Crystals of space group Cm: band gaps

Below are band gaps for 15 crystals of space group Cm. They come from calculations with PBE, carried out in CP2K 2026.2. The structures used here come from earlier relaxations with PBEsol. The mean atomic mass needs no calculation, since it follows from the formula of each crystal.

```
crystal,mean atomic mass (u),band gap (eV)
Sn2Sb2Te4Se,118.9,0.000
Pt2TeSe2S,118.0,0.000
Si3Pb2,99.7,0.000
HfTa2Nb2C5,78.6,0.000
ZrCu,77.4,0.000
Ta3V3AsP5,77.1,0.000
Si3Sn2,64.3,0.376
Al3InAs4,61.9,1.260
ZnGe2SnN4,48.2,0.255
TiTaNbAl9,47.0,0.000
Si3Ge2,45.9,0.573
TaNb3O10,44.3,1.595
WMo2TeO12,43.5,0.541
MgZnCdO3,41.7,0.852
HfZnAl4N6,36.3,3.355
```

Broadly, a higher mean atomic mass comes with a smaller band gap in this table, although the pattern is not strict. Si3Sn2 and TiTaNbAl9 go against this tendency. Si3Sn2 has the higher mean atomic mass (64.3 u against 47.0 u), yet its band gap is larger (0.376 eV against 0.000 eV).

For the 3 entries that contain aluminium, the mean band gap is 1.538 eV. The remaining entries give 0.349 eV. Down the group the band gap decreases step by step: Si3Ge2 0.573 eV, Si3Sn2 0.376 eV, Si3Pb2 0.000 eV.